We start from a table of 13 crystals that contain oxygen. For each one it gives the density, minimum optical phonon frequency, formation energy and longitudinal speed of sound, as calculated with PBEsol in VASP.

```
crystal            density (g/cm³)  min. optical phonon at Γ (cm⁻¹)  formation energy (eV/atom)  longitudinal speed of sound (km/s)
Lu2Hf2O7 (Fd-3m)             10.09                             17.6                     -3.6735                                 5.7
ScInCu2O4 (P-3m1)             5.55                             44.5                     -1.8096                                 6.0
CaPbC2O6 (R-3)                4.58                             45.4                     -1.9046                                 4.9
AlGaAu2O4 (R-3m)              9.99                             55.5                     -1.6061                                 5.2
Cu2O (Pn-3m)                  6.27                             64.6                     -0.4089                                 4.7
LuScO3 (P2_1/m)               7.54                             82.3                     -3.6567                                 5.3
Sr2PtSeO6 (C2/m)              6.10                             88.5                     -1.6500                                 4.2
Mg4ZnO5 (Immm)                4.28                            135.5                     -2.5397                                 8.6
ZrHfTiGeO8 (I-4)              6.88                            136.6                     -3.0565                                 6.5
ScAlIn2O6 (R3)                5.83                            140.8                     -2.4712                                 7.0
NbAlO4 (C2/c)                 5.42                            163.7                     -2.8955                                 8.2
Al4SiO8 (C2/m)                3.52                            174.5                     -3.0375                                 9.8
Na2AlGaO4 (C2/m)              4.32                            176.1                     -2.2664                                 7.6
```

Of the crystals in the table, Na2AlGaO4 has the highest minimum optical phonon frequency, 176.1 cm⁻¹, and Lu2Hf2O7 the lowest, 17.6 cm⁻¹. Crystals with a higher longitudinal speed of sound mostly have a higher minimum optical phonon frequency as well. Not every pair follows this. Although Lu2Hf2O7 has a higher longitudinal speed of sound than Sr2PtSeO6 (5.7 km/s against 4.2 km/s), its minimum optical phonon frequency is lower (17.6 cm⁻¹ against 88.5 cm⁻¹).